Below are 13 films that contain iron. For each, the net spin moment per atom and work function are given. The values come from PBEsol calculations in the unnamed code.

```
crystal            crystal structure                     film  net moment per atom (μB)  work function (eV)
MgFeF4(100)                        –   10 Å, F at the surface                       0.7                 5.3
Fe2NiRu(110)                  P4/mmm                    6.3 Å                       1.4                 5.1
FeNi(100)                         C2                    6.0 Å                       1.7                 5.0
Mn2Fe3(001)                     Fmmm                    9.9 Å                       1.7                 5.0
FeNi3B4(010)                    Amm2                    7.1 Å                       0.1                 5.0
Fe3Co4Ni6Cu2(100)                  –  11 Å, Cu at the surface                       1.2                 4.9
FeNi3(100)                    I4/mmm                    7.0 Å                       1.2                 4.8
Fe2Sb3P(010)                       –   13 Å, P at the surface                       0.2                 4.7
HfFe6Ge6(10-11)               P6/mmm                   11.3 Å                       0.7                 4.6
Fe2Co3Ge(10-10)                P-3m1                   10.3 Å                       1.6                 4.5
FeCoB(110)                      Fmmm                    3.6 Å                       1.1                 4.5
FeCo8(100)                    I4/mmm                    7.4 Å                       1.8                 4.5
FeBi2(101)                    I4/mcm                    4.4 Å                       0.9                 3.9
```

The work function is largest for MgFeF4(100), 5.3 eV, and smallest for FeBi2(101), 3.9 eV. No consistent relation between the net spin moment per atom and the work function appears in this set. Of the crystals listed, 5 contain nickel. Mean work function: 5.0 eV. Mean for the remainder: 4.6 eV.